Each row gives the calculated band gap and ionisation energy of one of 6 films with (100) faces (r2SCAN, GPAW).

| crystal | crystal structure | film | band gap (eV) | ionisation energy (eV) |
|---|---|---|---|---|
| AlGa2Sb3(100) | I-4m2 | 6.6 Å | 0.314 | 5.0 |
| BaH2(100) | Pnma | 9.9 Å | 3.210 | 5.0 |
| SiGe(100) | Ama2 | 3.9 Å, H-capped | 2.367 | 5.2 |
| Pb2SeS(100) | P4/nmm | 6.4 Å | 0.845 | 4.7 |
| HfO2(100) | P4_2/nmc | 8.9 Å | 3.725 | 5.3 |
| Ge(100) | P4_32_12 | 14.8 Å, H-capped | 1.242 | 5.0 |

Broadly, ionisation energy and band gap rise together, so a higher ionisation energy usually means a larger band gap. The trend fails for AlGa2Sb3(100) against Pb2SeS(100). With the higher ionisation energy (5.0 eV against 4.7 eV), AlGa2Sb3(100) has the smaller band gap (0.314 eV against 0.845 eV). HfO2(100) has the largest band gap in the table, 3.725 eV, and AlGa2Sb3(100) the smallest, 0.314 eV.